The data set covers 6 point defects in crystals that contain sodium. For each of them it gives the maximum atomic spin moment and gap between filled and empty levels, calculated with RPBE using SIESTA 5.4.2. These calculations start from structures that had already been relaxed with PBEsol.

```
crystal    crystal structure                                      defect  max. spin moment of an atom (μB)  gap between filled and empty levels (eV)
NaLiNb2O6                 R3                  Cl-doped, cell of 40 atoms                               0.4                                      0.51
NaInSe2                 R-3m                  As-doped, cell of 28 atoms                               0.3                                      0.00
Na4SnO4                  P-1                Sn vacancy, cell of 35 atoms                               1.0                                      0.22
Na2SO4                  Cmcm  Na vacancy (6-fold site), cell of 27 atoms                               0.1                                      0.00
NaV3O8                P2_1/m   O vacancy (site 6 of 8), cell of 47 atoms                               0.9                                      0.00
Na2LiN3O6               Imm2   O vacancy (site 1 of 2), cell of 23 atoms                               1.3                                      0.64
```

A larger gap between filled and empty levels usually goes with a larger maximum atomic spin moment in this table, with some exceptions. Against this tendency, Cl-doped NaLiNb2O6 has a larger gap between filled and empty levels than the Sn vacancy in Na4SnO4 (0.51 eV against 0.22 eV) but a smaller maximum atomic spin moment (0.4 μB against 1.0 μB).